Computed mean nearest-neighbour distance and minimum direct gap of crystals that contain zirconium

This page collects the mean nearest-neighbour distance and minimum direct gap of 9 crystals that contain zirconium, as calculated with PBE+U in Quantum ESPRESSO 7.5.

```
crystal	mean nearest-neighbour distance (Å)	minimum direct gap (eV)
ZrGeO4 (P-4m2)	1.960	1.02
ZrSiO4 (Cmmm)	1.867	1.44
ZrTiPb2O6 (I4/m)	2.140	2.43
ZrTiPb2O6 (Pmm2)	2.046	2.59
ZrTiO4 (P-4m2)	2.001	2.62
ZrTiPb2O6 (P4mm)	2.073	2.84
Sr2ZrTiO6 (I4/m)	2.125	2.89
ZrHfO4 (P-4m2)	2.076	4.37
ZrSiO4 (F-43m)	1.688	4.89
```

Of all the entries, ZrSiO4 (F-43m) comes out with the largest minimum direct gap (4.89 eV) and ZrGeO4 with the smallest minimum direct gap (1.02 eV). The table shows no clear relationship between the minimum direct gap and the mean nearest-neighbour distance.